# A comparison of work function and surface energy across films with (001) faces that contain molybdenum

Listed below are 13 films with (001) faces that contain molybdenum, each with its work function and surface energy, all calculated with PBEsol as implemented in the unnamed code.

| crystal | crystal structure | film | work function (eV) | surface energy (J/m²) |
|---|---|---|---|---|
| GaMo4Se8(001) | F-43m | 10.1 Å | 4.92 | 0.448 |
| WMo2(001) | Fmmm | 19.9 Å | 4.66 | 3.168 |
| W2MoSiGe5(001) | C2 | 13.5 Å | 4.43 | 1.397 |
| WMoC(001) | P2_12_12 | 18.1 Å | 4.42 | 3.621 |
| W2MoSi6(001) | C222 | 6.6 Å | 4.35 | 2.341 |
| W4Mo3(001) | I4/mmm | 11.0 Å | 4.24 | 4.286 |
| TiAl4Mo(001) | C2/m | 6.0 Å | 4.24 | 1.889 |
| ZrHf2MoPb2(001) | Immm | 15.1 Å | 4.09 | 0.646 |
| Ti2Mo5(001) | C2/m | 13.9 Å | 3.94 | 3.383 |
| FeMoSi2(001) | P2_1 | 14.0 Å | 3.93 | 2.690 |
| Ta6Mo(001) | C2/m | 7.2 Å | 3.83 | 3.078 |
| Nb2Mo3(001) | C2/m | 13.7 Å | 3.83 | 3.166 |
| Ti2MoSi6(001) | C222 | 19.4 Å | 3.76 | 2.201 |

Within this set of crystals, the surface energy does not appear to depend on the work function in any systematic way.